**The band gaps of crystals of space group R-3m that contain fluorine**

Using PBEsol in Quantum ESPRESSO 7.5, the band gaps were calculated for 9 crystals of space group R-3m that contain fluorine, and these values make up the table below. The column for mean atomic mass follows from the formula alone and is therefore not a calculated result.

\begin{tabular}{lrr}
\hline
crystal & mean atomic mass (u) & band gap (eV) \\
\hline
CsBiF4 & 69.6 & 4.610 \\
PtPbF6 & 64.5 & 1.791 \\
AlGaAg6F12 & 48.6 & 0.598 \\
BiOF & 81.3 & 2.901 \\
NaIF2 & 47.0 & 2.442 \\
Cs2LiCoF6 & 44.6 & 0.000 \\
Na4AsF & 31.0 & 0.000 \\
BaSrCl2F2 & 55.6 & 3.880 \\
LiAgSb2F12 & 36.6 & 1.799 \\
\hline
\end{tabular}

A useful comparison is between PtPbF6 and LiAgSb2F12: their band gap is very similar at 1.791 eV and 1.799 eV, while their mean atomic mass is clearly different at 64.5 u and 36.6 u. In most cases, the crystals with a larger band gap are also the ones whose mean atomic mass is higher, so the two properties tend to rise together. An example that breaks the trend is NaIF2, whose band gap of 2.442 eV is larger than the 1.791 eV of PtPbF6, but whose mean atomic mass of 47.0 u is lower than the 64.5 u of PtPbF6.